# Calculated Young's moduli for crystals of space group P6/mmm

Calculations with r2SCAN in VASP supplied the Young's moduli shown for the 12 crystals of space group P6/mmm in this table. The column of mean atomic masses is derived from the formulas and is independent of the calculations.

| crystal | mean atomic mass (u) | Young's modulus (GPa) |
|---|---|---|
| RhPb | 155 | 145.31 |
| LaAg2 | 118 | 45.16 |
| WSe3 | 105 | 84.32 |
| Zr | 91 | 130.84 |
| CoSn | 89 | 205.58 |
| Ti | 48 | 172.57 |
| YB2 | 37 | 358.93 |
| ScNbB4 | 30 | 550.42 |
| MnB2 | 26 | 261.07 |
| CrB2 | 25 | 466.59 |
| ScB2 | 22 | 452.03 |
| AlB2 | 16 | 320.45 |

Of the crystals in the table, ScNbB4 has the highest Young's modulus, at 550.42 GPa, and LaAg2 has the lowest, at 45.16 GPa. There is a broad tendency for the mean atomic mass to move opposite to the Young's modulus, so that a higher Young's modulus mostly comes with a lower mean atomic mass.

Compare ScNbB4 with AlB2. The former has the higher Young's modulus, 550.42 GPa against 320.45 GPa, but its mean atomic mass is higher, 30 u against 16 u. Another departure from the trend appears with RhPb and WSe3. Although the Young's modulus of RhPb is higher (145.31 GPa compared with 84.32 GPa for WSe3), its mean atomic mass (155 u) is higher than that of WSe3 (105 u). A mean Young's modulus of 401.58 GPa is found for the 6 crystals that contain boron, compared with 130.63 GPa for all other entries.